### Calculation record: volume per atom, maximum zone-centre phonon frequency without LO shift and minimum optical phonon frequency of crystals that contain gallium

Calculations with r2SCAN in VASP gave the volume per atom, maximum zone-centre phonon frequency without LO shift and minimum optical phonon frequency of 7 crystals that contain gallium, which the table reports.

```
crystal     structure  volume per atom (Å³)  max. phonon at Γ, no LO shift (cm⁻¹)  min. optical phonon at Γ (cm⁻¹)
MgScGaC2        P-4m2                14.555                                 544.3                           -97.85
AlGa2Sb3         P3m1                29.118                                 324.4                            39.16
GaSb5As2N4       P31m                21.111                                 578.5                            42.94
YGaN2            R-3m                11.977                                 605.0                            72.54
GaP              R-3m                20.320                                 466.1                            81.89
AlGaB2N4          R3m                 8.396                                1161.9                           139.63
ScAl2GaN4       P-42m                11.654                                 717.9                           230.24
```

AlGa2Sb3 shows the largest volume per atom in the table, 29.118 Å³. The smallest volume per atom, 8.396 Å³, belongs to AlGaB2N4. The volume per atom and the maximum zone-centre phonon frequency without LO shift tend to move in opposite directions: where the volume per atom is larger, the maximum zone-centre phonon frequency without LO shift is mostly lower. Compared with MgScGaC2, GaSb5As2N4 has a larger volume per atom (21.111 Å³ against 14.555 Å³) but a maximum zone-centre phonon frequency without LO shift that is higher (578.5 cm⁻¹ against 544.3 cm⁻¹). This pair runs against the tendency. A mean volume per atom of 13.285 Å³ is found for the 4 crystals that contain nitrogen, compared with 21.331 Å³ for the rest. In the table of phonon frequencies, a negative value stands for an imaginary mode. Such a mode shows that the structure is unstable as given.